Calculated minimum direct gap, lattice parameter a, minimum optical phonon frequency and maximum zone-centre phonon frequency without LO shift for crystals of space group Pmm2 that contain phosphorus

We start from a table of 9 crystals of space group Pmm2 that contain phosphorus. The columns give the minimum direct gap, lattice parameter a, minimum optical phonon frequency and maximum zone-centre phonon frequency without LO shift, which were obtained from LDA calculations run in CP2K.

| crystal | minimum direct gap (eV) | a (Å) | min. optical phonon at Γ (cm⁻¹) | max. phonon at Γ, no LO shift (cm⁻¹) |
|---|---|---|---|---|
| In4AsP3 | 0.2 | 4.168 | 52.79 | 336 |
| Ga4SbAs2P | 0.3 | 4.017 | 51.44 | 360 |
| AlInSbP | 0.3 | 4.175 | 65.00 | 373 |
| Al3BAs2P2 | 0.6 | 3.703 | 75.28 | 612 |
| Al4SbAsP2 | 0.7 | 3.992 | 71.96 | 407 |
| B4SbAsP2 | 0.9 | 3.334 | 140.93 | 747 |
| AlInAsP | 1.1 | 4.038 | 78.97 | 407 |
| Ga4AsP3 | 1.3 | 3.861 | 74.87 | 384 |
| Al4AsP3 | 1.4 | 3.875 | 99.82 | 443 |

As a rule, minimum direct gap and minimum optical phonon frequency move together in this table. A larger minimum direct gap tends to come with a higher minimum optical phonon frequency, though not in every case. A departure from this is found for Ga4AsP3 and B4SbAsP2. Although the minimum direct gap of Ga4AsP3 is larger (1.3 eV versus 0.9 eV), its minimum optical phonon frequency is lower (74.87 cm⁻¹ versus 140.93 cm⁻¹). A simple case is Al4AsP3 1.4 eV, Ga4AsP3 1.3 eV, In4AsP3 0.2 eV. Moving down the group, the minimum direct gap decreases at every step.